Ionisation energy and electron affinity of films with (110) faces that contain hydrogen

For 6 films with (110) faces that contain hydrogen we calculated the ionisation energy and electron affinity with PBEsol in SIESTA, and the table collects those values.

| crystal | crystal structure | film | ionisation energy (eV) | electron affinity (eV) |
|---|---|---|---|---|
| Sn3H(110) | – | 14 Å, H-capped, H at the surface | 4.531 | 4.5 |
| Sn2H(110) | – | 9 Å, H-capped, H at the surface | 4.568 | 4.1 |
| Cs2PtH2Br4(110) | – | 8 Å, H at the surface | 5.310 | 2.9 |
| Cs2PtH6(110) | Fm-3m | 12.5 Å | 5.093 | 1.2 |
| BaAlAgH6(110) | F-43m | 8.1 Å | 4.481 | 3.5 |
| Na2PtH6(110) | Fm-3m | 10.2 Å | 6.037 | 2.5 |

For ionisation energy, the two ends are Na2PtH6(110) at 6.037 eV and BaAlAgH6(110) at 4.481 eV. Now compare ionisation energy with electron affinity: crystals with a higher ionisation energy mostly have a smaller electron affinity. Against the trend, Sn3H(110) has a higher ionisation energy than BaAlAgH6(110), 4.531 eV against 4.481 eV, and an electron affinity that is larger, 4.5 eV against 3.5 eV. For the ionisation energy, the 3 crystals that contain platinum give a mean of 5.480 eV, and all the others a mean of 4.527 eV.